Calculated density, band gap, effective electron mass and effective hole mass of crystals that contain selenium

For 10 crystals that contain selenium, we calculated density, band gap, effective electron mass and effective hole mass with r2SCAN+rVV10, using the unnamed plane-wave code. The results are given in the following table.

\begin{tabular}{lrrrrr}
\hline
crystal & structure & density (g/cm³) & band gap (eV) & electron mass (mₑ) & hole mass (mₑ) \\
\hline
ZnBe3Se3S & R3m & 4.3 & 2.982 & 0.39 & 0.410 \\
H8Se3C16 & P2\_12\_12\_1 & 2.3 & 2.671 & 2.97 & 3.576 \\
Be4Se3O & P-43m & 4.3 & 2.005 & 0.39 & 0.468 \\
GaInSeS2 & Cmc2\_1 & 4.7 & 1.917 & 0.20 & 0.825 \\
Zn4CdSe2S3 & R3m & 4.8 & 1.823 & 0.16 & 0.413 \\
Cu4SeO & P-43m & 5.7 & 1.390 & 0.51 & 0.487 \\
In4SeS3 & R3m & 4.9 & 1.048 & 0.16 & 0.293 \\
WMo3Se8 & P-6m2 & 7.4 & 0.983 & 0.59 & 0.974 \\
As2Te2Se & R-3m & 6.0 & 0.595 & 0.10 & 0.253 \\
Zn5CdTe3Se3 & P3m1 & 5.6 & 0.516 & 0.12 & 0.333 \\
\hline
\end{tabular}

The effective electron mass and the effective hole mass tend to rise together: a larger effective electron mass usually comes with a larger effective hole mass. Against this trend, ZnBe3Se3S has a larger effective electron mass than GaInSeS2 (0.39 mₑ versus 0.20 mₑ), and still the effective hole mass of ZnBe3Se3S is smaller: 0.410 mₑ against 0.825 mₑ. Of all entries, As2Te2Se shows the smallest effective hole mass, 0.253 mₑ, and H8Se3C16 the largest, 3.576 mₑ.